## Computed density of states near the Fermi level, work function and maximum atomic spin moment for films with (001) faces

For 8 films with (001) faces, the table gives the density of states near the Fermi level, work function and maximum atomic spin moment as PBEsol+SOC calculations in VASP yield them. Before these calculations, the crystal structures had been relaxed with PBEsol.

| crystal | crystal structure | film | DOS within 0.2 eV of the Fermi level (states/eV per atom) | work function (eV) | max. spin moment of an atom (μB) |
|---|---|---|---|---|---|
| Al3Fe4(001) | – | 10 Å, Al at the surface | 0.725 | 3.74 | 2.01 |
| TiNbCo(001) | – | 10 Å, Nb at the surface | 1.340 | 4.51 | 0.82 |
| YMnS2(001) | – | 11 Å, Mn at the surface | 0.414 | 4.31 | 4.08 |
| Co4Ni(001) | C2/m | 10.5 Å | 1.281 | 4.63 | 1.83 |
| AlFe4Si2(001) | – | 10 Å, Si at the surface | 0.595 | 4.48 | 2.05 |
| Ti2Co(001) | – | 10 Å, Ti at the surface | 1.385 | 4.19 | 0.10 |
| ZrTiCo(001) | – | 10 Å, Zr at the surface | 1.125 | 4.04 | 0.82 |
| TiVCo(001) | – | 10 Å, V at the surface | 1.466 | 3.77 | 1.55 |

At the top of the range in work function stands Co4Ni(001) with 4.63 eV. At the bottom stands Al3Fe4(001) with 3.74 eV. We find no clear connection between the work function and the density of states near the Fermi level among these crystals. TiNbCo(001) and AlFe4Si2(001) have nearly the same work function, 4.51 eV and 4.48 eV, but their density of states near the Fermi level differs clearly: 1.340 states/eV per atom against 0.595 states/eV per atom.